## Elastic constant C12 and band gap of crystals of three elements

The table gives calculated values for 11 crystals of three elements. It shows the elastic constant C12 and band gap. We used PBEsol in VASP 6.6.1 for all of them.

| crystal | C12 (GPa) | band gap (eV) |
|---|---|---|
| Cs2BrCl (Heusler) | 8.62 | 4.8 |
| KClF2 (R-3m) | 18.95 | 3.3 |
| CaBe2N2 (P-3m1) | 55.13 | 1.8 |
| CaAl2Te4 (P-42m) | 33.82 | 1.1 |
| Na3VSe4 (I-43m) | 14.89 | 0.5 |
| Sn2SbBr (P-6m2) | 27.03 | 0.0 |
| HfIrAs (half-Heusler) | 143.28 | 0.0 |
| GeSnS2 (P4/mmm) | 67.47 | 0.0 |
| HfWSi (half-Heusler) | 129.32 | 0.0 |
| TiAlIr (I4mm) | 100.62 | 0.0 |
| MnGaNi2 (Heusler) | 176.98 | 0.0 |

The band gap and the elastic constant C12 tend to move in opposite directions. A crystal with a larger band gap usually has a lower elastic constant C12. The trend does not hold for CaBe2N2 and Na3VSe4. CaBe2N2 has a band gap of 1.8 eV and Na3VSe4 one of 0.5 eV. Still, the elastic constant C12 of CaBe2N2 is higher: 55.13 GPa against 14.89 GPa. The highest elastic constant C12 belongs to MnGaNi2, with 176.98 GPa. The lowest elastic constant C12 belongs to Cs2BrCl, with 8.62 GPa.